## Summary of densities of states near the Fermi level for crystals of space group P4/mmm

The following table gives densities of states near the Fermi level for 8 crystals of space group P4/mmm. These are calculated values, obtained with FLEUR MaX-R8.1 at the WC level. The crystal structures were relaxed beforehand with LDA. The mean atomic mass is derived from the formula, not from the calculations.

| crystal | mean atomic mass (u) | DOS within 0.2 eV of the Fermi level (states/eV per atom) |
|---|---|---|
| NiRu7 | 95.8 | 1.903 |
| Mg4Bi2Se | 84.9 | 0.375 |
| Cd2SeS | 84.0 | 0.112 |
| Al2CoCu | 44.1 | 0.465 |
| SeS | 55.5 | 0.478 |
| CuRu7 | 96.4 | 1.723 |
| Ba6ZrSnO2 | 106.6 | 1.169 |
| AlCuPt2 | 120.2 | 0.181 |

No clear trend links mean atomic mass with density of states near the Fermi level across these crystals. Averaged over the 3 crystals that contain selenium, the density of states near the Fermi level is 0.322 states/eV per atom. For the others the mean is 1.088 states/eV per atom.